This table covers effective hole mass and effective electron mass for 18 crystals of space group Cm. The numbers come from calculations. They were run in GPAW 26.7.0 with GLLB-SC. The structures came from an earlier relaxation. That relaxation used r2SCAN. The mean atomic mass is not a calculated result. It follows from the formula.

```
crystal      mean atomic mass (u)  hole mass (mₑ)  electron mass (mₑ)
HgPb3Se2S2                    131            0.50               0.345
Zn2BeHg3Te6                   126            0.11               0.045
Tl3AsSe2S                     125            0.49               0.403
ZnCd3Te4                      114            0.24               0.088
Sn4Pb2Se5S                    110            0.14               0.196
MgZnCd2Te4                    103            0.29               0.122
Zn3HgTe2Se2                   101            0.20               0.072
MgCd3HgSe5                     96            0.26               0.102
Ge5Te4S                        91            0.31               0.248
Cd2SeS                         84            0.40               0.130
Al5GaSb6                       78            0.18               0.142
Zn3HgSe2S2                     77            0.39               0.120
Cd5SeS4                        77            0.41               0.149
Zn4SeS3                        55            0.40               0.178
Mg5CdSe4S2                     51            0.71               0.262
TaNbO5                         51            1.52               0.974
Y2Sc3Al3N8                     32            0.85               0.556
Sc2Al3BN6                      22            1.84               0.602
```

The top value of the effective hole mass belongs to Sc2Al3BN6: 1.84 mₑ. The bottom value belongs to Zn2BeHg3Te6: 0.11 mₑ. The effective electron mass and the effective hole mass tend to rise together. A larger effective electron mass usually comes with a larger effective hole mass. Some crystals may not follow. An exception is Sn4Pb2Se5S compared with Zn3HgSe2S2. Its effective electron mass is larger: 0.196 mₑ versus 0.120 mₑ. Its effective hole mass is smaller: 0.14 mₑ versus 0.39 mₑ. A further exception follows. For Ge5Te4S, the effective electron mass is 0.248 mₑ. For Cd5SeS4, it is 0.149 mₑ. So Ge5Te4S has the larger effective electron mass. But the effective hole mass of Ge5Te4S is smaller, at 0.31 mₑ against 0.41 mₑ for Cd5SeS4. Group the crystals by whether they contain aluminium. The 3 that do average 0.96 mₑ in effective hole mass. The others average 0.42 mₑ.